The table below lists the surface energy, minimum direct gap, electron affinity and ionisation energy of 7 films that contain sulfur, calculated with PBEsol in GPAW.

```
crystal,crystal structure,film,surface energy (J/m²),minimum direct gap (eV),electron affinity (eV),ionisation energy (eV)
BPS4(100),I-4,10.6 Å,0.59,2.255,3.34,5.579
BaCaS2(11-20),R-3m,6.3 Å,0.83,1.424,2.29,3.709
GaInS3(10-10),R32,7.3 Å,0.24,1.399,4.80,6.175
Rb2S3(100),Cmc2_1,11.0 Å,0.24,1.386,3.14,4.521
BaTiS4(110),C2/c,12.7 Å,0.31,1.285,3.51,4.779
AgAuS(100),Cmcm,6.7 Å,0.39,1.071,4.44,5.230
HgS(110),zinc blende,6.3 Å,0.29,0.881,4.65,5.536
```

The electron affinity and the ionisation energy broadly move together: crystals with a larger electron affinity mostly show a higher ionisation energy. Compare AgAuS(100) with BPS4(100): the former has the larger electron affinity, at 4.44 eV against 3.34 eV, but its ionisation energy of 5.230 eV is lower than the 5.579 eV of BPS4(100).